### Computed density and band gap for crystals that contain selenium

Here are density and band gap of 9 crystals that contain selenium. Every number comes from an optB88-vdW calculation in SIESTA.

```json
[
  {"crystal": "K6SeS2 (I4/mmm)", "density (g/cm³)": 2.01, "band gap (eV)": 2.2},
  {"crystal": "PdSe2 (CdI2 type)", "density (g/cm³)": 6.99, "band gap (eV)": 0.0},
  {"crystal": "ZnCdSe2 (R3m)", "density (g/cm³)": 5.16, "band gap (eV)": 0.6},
  {"crystal": "NiCu3Se2S2 (Cmm2)", "density (g/cm³)": 5.12, "band gap (eV)": 0.0},
  {"crystal": "Bi2SeS2 (P2/m)", "density (g/cm³)": 6.76, "band gap (eV)": 0.3},
  {"crystal": "CdSiTe2Se (R3m)", "density (g/cm³)": 5.75, "band gap (eV)": 0.0},
  {"crystal": "CaMgInAgSe4 (I-4)", "density (g/cm³)": 4.21, "band gap (eV)": 1.2},
  {"crystal": "VCu3Se2S2 (Cmm2)", "density (g/cm³)": 4.62, "band gap (eV)": 0.9},
  {"crystal": "HgCdSe2 (P3m1)", "density (g/cm³)": 6.65, "band gap (eV)": 0.0}
]
```

As density goes up, band gap mostly goes down: entries with a higher density usually show a smaller band gap. Bi2SeS2 goes against this: its density is higher than that of NiCu3Se2S2 (6.76 g/cm³ against 5.12 g/cm³), yet its band gap is larger (0.3 eV against 0.0 eV). The highest density in the table belongs to PdSe2 (6.99 g/cm³), the lowest to K6SeS2 (2.01 g/cm³). Keep in mind that a calculation like this says nothing about whether each crystal can actually be made, and some are purely hypothetical.